**A look at volume per atom and density across crystals of two elements**

We calculated volume per atom and density for 15 crystals of two elements with PBE+rVV10, using VASP, and put the results in the table below. Just to be clear, the mean atomic mass comes from the formula, not from the calculations.

| crystal | volume per atom (Å³) | mean atomic mass (u) | density (g/cm³) |
|---|---|---|---|
| ScF3 (ReO3 type) | 16.70 | 25.49 | 2.5 |
| Li2Se (antifluorite) | 17.77 | 30.95 | 2.9 |
| MgO2 (Pa-3) | 9.61 | 18.77 | 3.2 |
| Mg3Sb2 (P-3m1) | 26.33 | 63.29 | 4.0 |
| ZnS (wurtzite) | 19.92 | 48.72 | 4.1 |
| GaAs (wurtzite) | 23.42 | 72.32 | 5.1 |
| FeI2 (CdI2 type) | 31.15 | 103.21 | 5.5 |
| HfS2 (CdI2 type) | 22.66 | 80.87 | 5.9 |
| MoSe2 (P6_3/mmc) | 20.84 | 84.63 | 6.7 |
| TaS2 (CdI2 type) | 19.64 | 81.69 | 6.9 |
| TaS2 (P6_3/mmc) | 19.60 | 81.69 | 6.9 |
| MoTe2 (P6_3/mmc) | 25.33 | 117.05 | 7.7 |
| TmS (rock salt) | 21.25 | 100.50 | 7.9 |
| PbSe (rock salt) | 29.43 | 143.09 | 8.1 |
| ZnCu (CsCl type) | 12.77 | 64.46 | 8.4 |

- There's a general trend here: the higher the density, the higher the mean atomic mass, more or less.
- ZnCu and FeI2 don't follow the trend. The density of ZnCu is 8.4 g/cm³, that of FeI2 5.5 g/cm³, yet ZnCu has the lower mean atomic mass: 64.46 u against 103.21 u.
- The volume per atom is 31.15 Å³ for FeI2 and 12.77 Å³ for ZnCu. Since density is mean atomic mass divided by volume per atom, the larger volume makes FeI2 less dense, heavier atoms and all.
- ZnCu has the highest density here, 8.4 g/cm³. At the other end is ScF3, with 2.5 g/cm³.